The table below lists the elastic constant C44, Young's modulus, elastic constant C12 and volume per atom of 18 crystals that contain molybdenum, all calculated with MACE-MPA-0 in MACE.

```
crystal	C44 (GPa)	Young's modulus (GPa)	C12 (GPa)	volume per atom (Å³)
VMoTe2 (P-3m1)	65.31	93.34	68.08	21.60
La2Al8Mo (P4/mmm)	59.71	119.14	22.91	20.94
Nb3CoAgMo3 (R3)	88.97	174.35	139.69	16.14
Ti3Al2Mo (P-3m1)	58.85	165.86	120.35	15.83
PdMo3 (Cu3Au type)	83.12	155.26	216.39	15.62
Al7Rh3WMo (P312)	72.39	173.04	129.49	14.69
Ru3Mo (Cu3Au type)	204.32	421.50	207.83	14.47
ReMo2O9 (P-3m1)	167.44	262.86	100.88	14.05
La2ZnMo3O10 (I-4m2)	26.82	103.32	79.01	13.71
Ba2MoGeO6 (P4/mmm)	82.46	187.26	94.17	13.49
CoMoP2 (P-3m1)	155.20	264.66	192.17	12.91
Co2RuMo (P4/mmm)	160.72	335.41	190.01	12.55
ZrMoCN (P3m1)	82.37	262.48	138.57	11.65
Nb2MoCN2 (I4/mmm)	39.72	221.16	307.43	11.23
TaNbMoC3 (I4mm)	149.82	470.76	303.62	11.11
Nb2V2MoC5 (R-3m)	208.48	423.46	192.62	10.27
TiMoCN (R3m)	97.87	270.25	225.91	9.93
VMo2N3 (P-6m2)	161.48	441.96	254.00	9.65
```

Where the volume per atom is larger, the Young's modulus is mostly lower. An exception to the tendency is found in Ru3Mo and Nb2MoCN2, where the volume per atom is larger for Ru3Mo (14.47 Å³ versus 11.23 Å³) while the Young's modulus of Ru3Mo is higher (421.50 GPa versus 221.16 GPa). A mean volume per atom of 10.84 Å³ is found for the 5 crystals that contain carbon, compared with 15.05 Å³ for the others.